## Calculated volume per atom and net spin moment per atom for crystals of space group Immm

The following table covers 9 crystals of space group Immm. It shows their calculated volume per atom and net spin moment per atom, obtained with PBE in VASP 6.6.1.

| crystal | volume per atom (Å³) | net moment per atom (μB) |
|---|---|---|
| Y3Fe4Sn4 | 20.8 | 0.8 |
| YGa6Fe6 | 14.2 | 0.8 |
| V3Cu4Sn4 | 17.8 | 0.6 |
| Ta2CrN3 | 10.3 | 0.4 |
| V3SnO8 | 10.7 | 0.2 |
| Nb5CrSn5 | 20.3 | 0.2 |
| Na2CuO2 | 13.5 | 0.2 |
| ScAl6Ni6 | 13.2 | 0.0 |
| La3Ga9Ni2 | 19.5 | 0.0 |

The volume per atom is largest for Y3Fe4Sn4 (20.8 Å³) and smallest for Ta2CrN3 (10.3 Å³). We find no clear trend connecting net spin moment per atom and volume per atom for these crystals.